For 10 crystals of three elements, the densities of states near the Fermi level were calculated with r2SCAN+rVV10 using the unnamed code, and the results are given below. The crystal structures used here had been relaxed beforehand with PBE+D3(BJ). The column for the mean atomic mass is derived from the chemical formula of each crystal.

<table>
<tr><th>crystal</th><th>mean atomic mass (u)</th><th>DOS within 0.2 eV of the Fermi level (states/eV per atom)</th></tr>
<tr><td>FeCoO4 (P2/m)</td><td>30</td><td>0.26</td></tr>
<tr><td>HfVS4 (P2/m)</td><td>60</td><td>0.34</td></tr>
<tr><td>VWS4 (P-6m2)</td><td>61</td><td>0.14</td></tr>
<tr><td>GeSeS (P3m1)</td><td>61</td><td>0.16</td></tr>
<tr><td>NaAlTe2 (Amm2)</td><td>76</td><td>0.39</td></tr>
<tr><td>KAlTe2 (Amm2)</td><td>80</td><td>0.41</td></tr>
<tr><td>Cu2TeSe (Pmm2)</td><td>83</td><td>0.42</td></tr>
<tr><td>AlCuTe2 (Amm2)</td><td>86</td><td>0.21</td></tr>
<tr><td>AlAgTe2 (Amm2)</td><td>98</td><td>0.22</td></tr>
<tr><td>Hf2Te3S3 (Pm)</td><td>104</td><td>0.18</td></tr>
</table>

No clear relation between the density of states near the Fermi level and the mean atomic mass is seen in this table. When the table is divided into the 4 crystals that contain sulfur and the rest, mean values of the density of states near the Fermi level of 0.21 states/eV per atom and 0.32 states/eV per atom are found.